VASP 6.6.1 calculations with PBEsol+SOC supplied the maximum atomic orbital moment and net spin moment per atom of the 7 crystals that contain selenium tabulated below. Structural relaxation preceded these calculations and was done with r2SCAN. The column of mean atomic masses is taken from the formulas and not from the calculations.

```
crystal        structure  mean atomic mass (u)  max. orbital moment of an atom (μB)  net moment per atom (μB)
MnBeSe2            P-4m2                 55.47                                 0.01                     1.250
Ba2Fe2Se2OF2      I4/mmm                 66.48                                 0.07                     0.890
Mn2CdSe2S           Imm2                 68.71                                 0.01                     1.666
CoNiSe2             R-3m                 68.89                                 0.15                     0.145
Ba2Fe2Se2Br2O     I4/mmm                 80.01                                 0.07                     0.870
MnInAsSe             R3m                 80.91                                 0.01                     1.249
MnCuAgSnSe4          I-4                 82.62                                 0.02                     0.614
```

Crystals with a larger maximum atomic orbital moment tend to have a smaller net spin moment per atom. Against the trend, Ba2Fe2Se2OF2 combines a larger maximum atomic orbital moment than MnCuAgSnSe4 (0.07 μB versus 0.02 μB) with a larger net spin moment per atom (0.890 μB versus 0.614 μB). Among the 4 crystals that contain manganese, the net spin moment per atom averages 1.195 μB. The remaining crystals average 0.635 μB. The net spin moment per atom ranges from 0.145 μB for CoNiSe2 to 1.666 μB for Mn2CdSe2S.